# Bulk modulus, Poisson's ratio and transverse speed of sound across crystals of space group R-3m

Logged here are 19 crystals of space group R-3m with their bulk modulus, Poisson's ratio and transverse speed of sound, computed at the PBE level using VASP 6.6.1.

| crystal | bulk modulus (GPa) | Poisson's ratio | transverse speed of sound (km/s) |
|---|---|---|---|
| AgHF2 | 38 | 0.44 | 1.078 |
| Hg2TeS | 55 | 0.39 | 1.194 |
| Hg2SeS | 61 | 0.38 | 1.345 |
| Pb2TeSe | 42 | 0.25 | 1.791 |
| SnPbTe2 | 40 | 0.23 | 1.916 |
| PbSnS2 | 53 | 0.25 | 2.231 |
| NaLi6BiO6 | 82 | 0.35 | 2.548 |
| Na2HCl | 22 | 0.26 | 2.626 |
| LaOF | 107 | 0.30 | 2.878 |
| MgS2 | 58 | 0.35 | 2.890 |
| Ca3ZnO4 | 116 | 0.35 | 3.123 |
| AlNi | 143 | 0.31 | 3.286 |
| GaP | 69 | 0.21 | 3.544 |
| Ti2Al3 | 95 | 0.26 | 3.938 |
| AlP | 74 | 0.25 | 4.402 |
| TiAlC2 | 215 | 0.31 | 4.788 |
| MgGeN2 | 185 | 0.20 | 5.150 |
| Ti2NbB6 | 267 | 0.16 | 6.707 |
| BP | 159 | 0.13 | 7.331 |

Where the bulk modulus is higher, the transverse speed of sound is mostly higher as well, though not in every case. It does not hold for Hg2TeS against Na2HCl: bulk modulus 55 GPa against 22 GPa, but transverse speed of sound 1.194 km/s against 2.626 km/s, so the transverse speed of sound of Hg2TeS is lower. The 3 crystals that contain titanium have a mean bulk modulus of 192 GPa, against 82 GPa for the others. BP 159 GPa, AlP 74 GPa, GaP 69 GPa: here one element moves down its group whilst the others stay fixed, and each step brings a fall in bulk modulus.